For 16 crystals of space group Cm, the following table gives the volume per atom, density and formation energy as calculated with PBE+D3(BJ) in VASP 6.6.1. The mean atomic mass is fixed by the formula, so it is not a calculated result like the rest.

```
crystal	volume per atom (Å³)	density (g/cm³)	formation energy (eV/atom)	mean atomic mass (u)
Sc2Te2Se	24.0	5.859	-1.23	85
Sn5Se7S3	24.7	5.560	-0.41	83
GaIn5Te2Se4	30.3	5.544	-0.39	101
GeSnSb4Te8	31.0	6.501	-0.14	121
GaIn3Te4	33.8	5.671	-0.26	116
W3TeS5	18.8	8.254	-0.79	93
NbWN2Cl2	15.1	6.896	-0.57	63
Sb4Se5S	25.8	5.873	-0.28	91
ReWMo2S8	17.2	6.576	-0.84	68
In4As3P	27.8	5.339	-0.17	89
VFeTe2S2	18.9	6.251	-0.46	71
VInAs2I2	27.6	5.710	-0.24	95
ScSb3Te5Se	29.2	6.417	-0.38	113
Bi4TeSeS4	27.4	7.085	-0.37	117
Ga6Te2Se3S	26.1	5.001	-0.48	79
ScBi2SbTe3S3	27.9	6.325	-0.60	106
```

Looking down the volume per atom column, the largest value belongs to GaIn3Te4 (33.8 Å³) and the smallest to NbWN2Cl2 (15.1 Å³). A higher mean atomic mass mostly goes with a larger volume per atom here, although the trend is not strict.

Not every crystal fits, though. W3TeS5 has a higher mean atomic mass than Ga6Te2Se3S (93 u against 79 u), yet a smaller volume per atom (18.8 Å³ against 26.1 Å³). Taking the 3 crystals that contain tungsten on their own, their volume per atom averages 17.0 Å³. For the remaining crystals the mean is 27.3 Å³.